For 11 crystals that contain magnesium we calculated volume per atom and shear modulus with PBEsol, using VASP 6.6.1, and collected the results in the table.

| crystal | structure | volume per atom (Å³) | shear modulus (GPa) |
|---|---|---|---|
| CaLi4MgSi2 | R3m | 18.3 | 18 |
| Mg6As2PBr3 | R32 | 25.2 | 13 |
| MgZn2Se3 | Imm2 | 23.6 | 22 |
| Mg2Cd2TeS3 | R3m | 25.8 | 16 |
| MgCdHgTe3 | P3m1 | 34.1 | 13 |
| MgAs4 | P2_1/c | 23.0 | 27 |
| MgHgSe2 | P-4m2 | 27.5 | 14 |
| CaMgSe2 | P4/mmm | 23.0 | 37 |
| SrMgSi | P4/nmm | 25.2 | 33 |
| LiMgCdPd | F-43m | 16.5 | 27 |
| MgCdC2O6 | R-3 | 10.3 | 49 |

There is a tendency for the shear modulus to be lower in crystals whose volume per atom is larger. SrMgSi and CaLi4MgSi2 go against this. The volume per atom is 25.2 Å³ for SrMgSi and 18.3 Å³ for CaLi4MgSi2, while the shear modulus is 33 GPa for SrMgSi and 18 GPa for CaLi4MgSi2, so SrMgSi has the higher shear modulus despite its larger volume per atom.